**Results for crystals that contain arsenic: Young's modulus, maximum zone-centre phonon frequency without LO shift, elastic constant C44 and density**

UPET 0.3.1 was used with PET-OMAD-S+D3(BJ) to calculate the Young's modulus, maximum zone-centre phonon frequency without LO shift, elastic constant C44 and density of 8 crystals that contain arsenic. The table gives the results.

| crystal | structure | Young's modulus (GPa) | max. phonon at Γ, no LO shift (cm⁻¹) | C44 (GPa) | density (g/cm³) |
|---|---|---|---|---|---|
| GaInAs2 | P-4m2 | 75 | 247 | 38.48 | 5.638 |
| In2AsP | P-4m2 | 73 | 311 | 37.81 | 5.359 |
| AlGa2As2P | I-4m2 | 98 | 390 | 50.29 | 4.523 |
| Al5SbAs2P2 | I-4m2 | 91 | 442 | 47.42 | 3.482 |
| AlGa2As2N | I-4m2 | 111 | 465 | 55.76 | 5.106 |
| Al5As2P3 | I-4m2 | 101 | 470 | 51.85 | 3.010 |
| GaInAsN | P3m1 | 81 | 614 | 23.75 | 6.167 |
| AlBAsN | R3m | 226 | 870 | 65.62 | 4.351 |

AlBAsN has the highest elastic constant C44 in the table, at 65.62 GPa. GaInAsN has the lowest, at 23.75 GPa. In most pairs of crystals, the one with the higher elastic constant C44 also has the higher Young's modulus. GaInAs2 is an exception. Its elastic constant C44 is higher than that of GaInAsN, 38.48 GPa against 23.75 GPa. Yet its Young's modulus is lower, 75 GPa against 81 GPa. Split the table in two. The 3 crystals that contain indium average 33.35 GPa in elastic constant C44. The others average 54.19 GPa.